This entry records densities of 12 crystals of space group Pm. The values were calculated with PET-OMat-S, using UPET 0.3.1. The mean atomic mass needed no calculation beyond the formula. Calculations of this kind do not show whether all of these crystals can be made, and some of them exist only on paper.

| crystal | density (g/cm³) | mean atomic mass (u) |
|---|---|---|
| Ag3Au3Sn2 | 12.175 | 144.0 |
| CuAgPdSn | 9.854 | 99.1 |
| HfTaPd2Si4 | 8.940 | 85.6 |
| Hf3VAlSi3 | 8.690 | 87.2 |
| TiNiPt2Si4 | 8.598 | 76.1 |
| Co3NiSiGe | 8.323 | 56.0 |
| Y4Sc2AlInN8 | 5.616 | 43.7 |
| Ge5Sn3 | 5.228 | 89.9 |
| HfSi4GeN8 | 4.704 | 34.0 |
| Si3Ge3N8 | 4.227 | 29.6 |
| Si4Ge3Sn | 3.997 | 56.1 |
| ZnAl2SiN4 | 3.968 | 25.4 |

Where the mean atomic mass was higher, the density was mostly higher too. The comparison of Ge5Sn3 with TiNiPt2Si4 ran the other way. With 89.9 u against 76.1 u, Ge5Sn3 had the higher mean atomic mass, yet its density of 5.228 g/cm³ was lower than the 8.598 g/cm³ of TiNiPt2Si4.

Volume per atom explains why Ge5Sn3 was less dense than TiNiPt2Si4 even with heavier atoms. Each atom of Ge5Sn3 occupied 28.56 Å³, each atom of TiNiPt2Si4 only 14.70 Å³, and density is the mean atomic mass divided by the volume per atom. A further case was recorded for Si4Ge3Sn and Y4Sc2AlInN8. Of the two, Si4Ge3Sn had the higher mean atomic mass, at 56.1 u against 43.7 u. Its density, however, was lower: 3.997 g/cm³ for Si4Ge3Sn against 5.616 g/cm³ for Y4Sc2AlInN8. The lower density of Si4Ge3Sn compared with Y4Sc2AlInN8, despite its heavier atoms, came from the volume per atom: 23.31 Å³ for Si4Ge3Sn against 12.92 Å³ for Y4Sc2AlInN8. Density is mean atomic mass over volume per atom, so the extra volume outweighed the heavier atoms. A similar mean atomic mass (56.0 u for Co3NiSiGe, 56.1 u for Si4Ge3Sn) did not mean a similar density, which came out as 8.323 g/cm³ and 3.997 g/cm³.